The values below are maximum atomic spin moments of 7 crystals of three elements, computed with HSE03 as implemented in the unnamed plane-wave code. These calculations start from structures relaxed with another method, PBEsol. Mean atomic masses are taken from the formulas, while all other values are calculated.

```
crystal	structure	mean atomic mass (u)	max. spin moment of an atom (μB)
TaCrN2	Cm	65.24	2.690
VAsBr	Cmmm	68.59	2.170
Zr3VO8	Pm-3m	37.72	1.013
Hf3VO8	C2/m	59.53	0.827
MgCuO2	R-3m	29.96	0.659
KV2O5	Pmmn	27.62	0.418
NaV2O5	Pmmn	25.61	0.415
```

The largest maximum atomic spin moment in the table belongs to TaCrN2 (2.690 μB), the smallest to NaV2O5 (0.415 μB). Where the mean atomic mass is higher, the maximum atomic spin moment is usually larger too. The tendency does not hold for VAsBr and TaCrN2. With 68.59 u against 65.24 u, VAsBr leads in mean atomic mass, while its maximum atomic spin moment of 2.170 μB is smaller than the 2.690 μB of TaCrN2.